## Computed density, transverse speed of sound and formation energy for a set of crystals that contain selenium

The table below lists the density, transverse speed of sound and formation energy of 12 crystals that contain selenium, calculated with PET-OMat-S+D3(BJ) in UPET. The values of the mean atomic mass derive from the formula of each crystal, not from the calculations.

| crystal | structure | density (g/cm³) | mean atomic mass (u) | transverse speed of sound (km/s) | formation energy (eV/atom) |
|---|---|---|---|---|---|
| Hg4TeSe3 | P-43m | 7.83 | 146 | 1.32 | -0.131 |
| Sb2TeSeS | C2/m | 5.84 | 96 | 1.65 | -0.259 |
| ZnHg2SeS2 | P3m1 | 6.82 | 102 | 1.63 | -0.338 |
| Cd4HgTeSe4 | Cm | 6.06 | 109 | 1.47 | -0.425 |
| Zn2TeSe | I-42d | 5.53 | 84 | 2.08 | -0.511 |
| NaIn2AgSe4 | I-4 | 4.85 | 85 | 1.32 | -0.563 |
| ZnCdSe2 | R3m | 5.45 | 84 | 1.88 | -0.579 |
| MgCdHg2SeS3 | Pm | 5.77 | 89 | 1.65 | -0.596 |
| ZnGa4CdSe8 | C2 | 5.24 | 78 | 2.10 | -0.602 |
| Cd2SeS | P3m1 | 5.18 | 84 | 1.68 | -0.610 |
| Mg5ZnHg2Se4S4 | P1 | 4.39 | 65 | 1.94 | -0.972 |
| Mg3HgSeS3 | Pm | 3.89 | 56 | 2.02 | -1.123 |

As a rule, though not without exceptions, crystals whose transverse speed of sound is higher have a lower mean atomic mass. An exception is ZnHg2SeS2: its transverse speed of sound (1.63 km/s) is higher than that of NaIn2AgSe4 (1.32 km/s), yet its mean atomic mass (102 u) is higher than that of NaIn2AgSe4 (85 u). Averaged over the 5 crystals that contain zinc, the transverse speed of sound is 1.93 km/s, and over the others 1.59 km/s.